The table lists the band gaps of 8 crystals of space group P-4m2 that contain tin, calculated with TPSS in VASP. The geometries are those obtained from an earlier relaxation with r2SCAN. No calculation is required for the mean atomic mass, which is fixed by the formula.

```
crystal        band gap (eV)  mean atomic mass (u)
Hf4SiGeSn2O16           3.39                  54.5
PtSnS4                  1.48                  73.7
HfSnS4                  1.22                  70.9
ZrSnS4                  1.03                  56.4
TiSnS4                  0.46                  49.1
Si7Sn                   0.33                  39.4
Si3Ge4Sn                0.26                  61.7
WSnS4                   0.00                  71.8
```

At the upper end of the range of band gap lies Hf4SiGeSn2O16 with 3.39 eV. At the lower end lies WSnS4 with 0.00 eV. Within this set of crystals, the band gap cannot be inferred from the mean atomic mass, since no clear connection between the two is present. When one element is exchanged for the next heavier member of its group, as in TiSnS4 0.46 eV, ZrSnS4 1.03 eV, HfSnS4 1.22 eV, the band gap rises each time.